Here are 8 point defects in crystals that contain oxygen with their maximum gap near the Fermi level and maximum atomic spin moment. The values were calculated with MVS, using VASP 6.6.1. For the crystal structures, a relaxation with another method, r2SCAN, was done first.

```
crystal  crystal structure                      defect  max. gap near the Fermi level (eV)  max. spin moment of an atom (μB)
LiNbO3                 R-3  Hg-doped, cell of 40 atoms                                 3.7                               0.3
Li2O          antifluorite                    6.25% Cd                                 3.6                               0.2
YCuO2                 R-3m  Ti-doped, cell of 28 atoms                                 2.3                               0.8
Zr3TiO8              I-42m  Bi-doped, cell of 24 atoms                                 2.1                               0.2
Mg4NiO5               C2/m  Ga-doped, cell of 50 atoms                                 1.9                               1.5
GaInO3            P6_3/mmc  Hg-doped, cell of 40 atoms                                 1.8                               0.2
PbTiO3                P4mm  Rh-doped, cell of 40 atoms                                 1.4                               0.7
MoO3                P2_1/c   P-doped, cell of 32 atoms                                 1.4                               0.5
```

If you sort the crystals by maximum atomic spin moment, the maximum gap near the Fermi level jumps around without any clear trend.